**Ionisation energy and band gap of films with (10-10) faces**

Each row gives ionisation energy and band gap for one of 11 films with (10-10) faces. The numbers were calculated with PBE, using PySCF 2.15.1. The crystal structures were relaxed beforehand with PBEsol.

```
crystal,crystal structure,film,ionisation energy (eV),band gap (eV)
AlN(10-10),wurtzite,13.5 Å,5.61,2.8
BP(10-10),wurtzite,5.5 Å,5.58,1.0
ZnSe(10-10),–,"10 Å, Se at the surface",5.54,1.8
Cd3Te2S(10-10),–,"12 Å, S at the surface",5.45,1.1
Cd3Te2Se(10-10),–,"12 Å, Se at the surface",5.45,1.3
GaP(10-10),wurtzite,6.6 Å,5.41,1.5
CdTe(10-10),–,"12 Å, Te at the surface",5.24,1.4
Zn3TeSe2(10-10),–,"10 Å, Te at the surface",4.75,1.2
Sn3Te2Se(10-10),P-3m1,7.6 Å,4.46,0.4
GaSb(10-10),–,"11 Å, Sb at the surface",4.37,0.4
K2HgAs(10-10),P6_3/mmc,9.0 Å,2.34,0.2
```

On the whole, the ionisation energy is higher in crystals whose band gap is larger. The tendency does not hold for GaP(10-10) compared with BP(10-10). GaP(10-10) has the larger band gap, 1.5 eV against 1.0 eV. Its ionisation energy of 5.41 eV is still lower than the 5.58 eV of BP(10-10). Of all entries, AlN(10-10) has the largest band gap, 2.8 eV. K2HgAs(10-10) has the smallest one, 0.2 eV.